Defect formation energy and maximum shift of a host atom of point defects in crystals that contain silicon

Here we look at 8 point defects in crystals that contain silicon. Their defect formation energy and maximum shift of a host atom were calculated in VASP with PBEsol, and the table below shows the results.

```
crystal   crystal structure                                             defect  defect formation energy (eV)  max. shift of a host atom (Å)
Pd2Si                 P-62m  Pd-on-Si antisite (site 2 of 2), cell of 27 atoms                         5.450                          0.279
CoNi3Si8              Pm-3m                  Ni interstitial, cell of 25 atoms                         0.690                          0.061
Ru4Si3Ge                 R3                       Ge vacancy, cell of 31 atoms                         2.536                          0.130
Si7Ge6Sn                R3m                   H interstitial, cell of 43 atoms                         1.178                          0.372
CoNi2Si6             I4/mmm                       Co vacancy, cell of 35 atoms                         3.403                          0.085
Si3N4                P6_3/m          N vacancy (site 2 of 2), cell of 41 atoms                         3.460                          0.218
Si5SnC6                P3m1   Si-on-C antisite (site 5 of 6), cell of 48 atoms                         3.679                          0.302
TiSi3C4                P3m1                  Ti interstitial, cell of 33 atoms                         3.135                          0.825
```

The maximum shift of a host atom and the defect formation energy do not appear to be related in any clear way for these crystals. The defect formation energy is highest for the Pd-on-Si antisite in Pd2Si, at 5.450 eV, and lowest for the Ni interstitial in CoNi3Si8, at 0.690 eV. We treat every defect as neutral and compute its energy for atoms exchanged with the pure elements.